The entries in the table are the density of states near the Fermi level and net spin moment per atom of 9 crystals of space group P-3m1, computed with PBEsol in VASP 6.6.1.

```
crystal    DOS within 0.2 eV of the Fermi level (states/eV per atom)  net moment per atom (μB)
Ba2VCrS6                                                       0.378                      0.25
EuCd2P2                                                        0.436                      1.40
Mn2ZnTe3                                                       0.492                      1.36
Sr2TiVTe6                                                      0.784                      0.10
NaVS2                                                          1.056                      0.50
EuAl2Si2                                                       1.154                      1.37
Co3Ni2Ir                                                       1.326                      1.07
NdAuPb                                                         1.838                      1.25
Pr2TeO2                                                        2.579                      0.80
```

No clear trend links the density of states near the Fermi level to the net spin moment per atom among the entries listed. Of the crystals listed, Pr2TeO2 has the highest density of states near the Fermi level, 2.579 states/eV per atom, and Ba2VCrS6 the lowest, 0.378 states/eV per atom.